The table gives the density and volume per atom of 19 crystals that contain gold, all of which I computed at the PET-MAD-S 1.6 level using UPET 0.3.1.

| crystal | structure | density (g/cm³) | volume per atom (Å³) |
|---|---|---|---|
| Au2Sb | cubic Laves | 13.714 | 20.81 |
| In12CuAg2Au | Pmm2 | 7.935 | 24.25 |
| GaAuGeTe4 | Aem2 | 6.441 | 31.30 |
| MgAuAs | P6_3mc | 8.453 | 19.39 |
| Hf2Au | I4/mmm | 15.142 | 20.25 |
| AgAu3 | Pmmn | 16.315 | 17.78 |
| CsAuI3 | I4/mmm | 5.669 | 41.63 |
| CsAuBr3 | I4/mmm | 5.431 | 34.83 |
| AuHgPbP2 | Cm | 9.605 | 23.05 |
| Cs2AuAsI6 | Fm-3m | 5.421 | 39.80 |
| Rb2LiAu3 | P-3m1 | 6.620 | 32.14 |
| In3AuSb2Te2 | P-4m2 | 6.329 | 34.11 |
| Cu5Au | P2/m | 11.229 | 12.69 |
| Ag2AuAsCl6 | Fm-3m | 4.639 | 25.07 |
| GaAuTe2 | R3m | 7.040 | 30.78 |
| ZnAu | R-3m | 13.554 | 16.07 |
| CaAuPdSi2 | I-4m2 | 7.363 | 18.03 |
| Li2Au | I4/mcm | 6.618 | 17.63 |
| Au2O3 | Fdd2 | 11.100 | 13.22 |

Across the table, the density and the volume per atom broadly move in opposite directions. An exception: AuHgPbP2 has a higher density than Li2Au (9.605 g/cm³ against 6.618 g/cm³), yet its volume per atom of 23.05 Å³ is larger than the 17.63 Å³ of Li2Au. I find AuHgPbP2 denser than Li2Au despite its larger volume per atom. The reason is the mean atomic mass, 133.34 u for AuHgPbP2 against 70.28 u for Li2Au, since density is that mass divided by the volume per atom. Hf2Au and Au2O3 form a further counterexample. Here Hf2Au has the higher density, 15.142 g/cm³ compared with 11.100 g/cm³ for Au2O3, whereas its volume per atom, 20.25 Å³, is larger than the 13.22 Å³ found for Au2O3. Although Hf2Au has the larger volume per atom, it is the denser of the two, because its atoms are heavier on average: 184.65 u against 88.39 u for Au2O3. Since density is the mean atomic mass divided by the volume per atom, this mass difference fully accounts for the result.